### Sheets that contain bismuth compared by electron affinity, ionisation energy and minimum direct gap

We take 14 sheets that contain bismuth and compare their electron affinity, ionisation energy and minimum direct gap, calculated with PBE+D3(BJ) using VASP.

| crystal | form | electron affinity (eV) | ionisation energy (eV) | minimum direct gap (eV) |
|---|---|---|---|---|
| Bi2Te3 | parallel, Te over a deeper Te | 4.39 | 5.0 | 0.6 |
| Bi4BrCl3O4 | single layer | 4.69 | 7.4 | 2.7 |
| Bi3SbTe6 | single layer | 4.31 | 5.2 | 1.2 |
| Bi2S3 | parallel, S over S | 5.27 | 6.3 | 1.1 |
| ZnBi2Se4 | single layer | 4.70 | 5.5 | 1.2 |
| Bi2S2O | 2 layers | 4.35 | 5.0 | 0.7 |
| BiSbTe3 | turned 180°, Te over Sb | 4.30 | 4.8 | 0.6 |
| BiSbBr6 | 3 layers | 4.24 | 6.7 | 2.4 |
| Bi2TeSe2 | parallel, Se over Se | 4.74 | 5.6 | 1.1 |
| LiBiBr2Cl2 | single layer | 3.66 | 6.7 | 3.3 |
| CdBiClO2 | single layer | 3.72 | 6.9 | 3.2 |
| LaBiS2O | single layer | 4.25 | 5.1 | 0.9 |
| LiBiBr4 | 2 layers | 4.45 | 6.9 | 2.6 |
| BiSb5Te9 | 2 layers | 4.29 | 4.7 | 0.4 |

Looking at minimum direct gap, the range runs from 0.4 eV for BiSb5Te9 up to 3.3 eV for LiBiBr2Cl2. As the minimum direct gap goes up, the ionisation energy mostly goes up with it.

The trend fails for Bi3SbTe6 and Bi2S3. Bi3SbTe6 leads in minimum direct gap, 1.2 eV to 1.1 eV, and yet its ionisation energy of 5.2 eV is lower than the 6.3 eV of Bi2S3. Split the table: the 3 crystals that contain chlorine average 3.1 eV in minimum direct gap, the remaining ones 1.2 eV.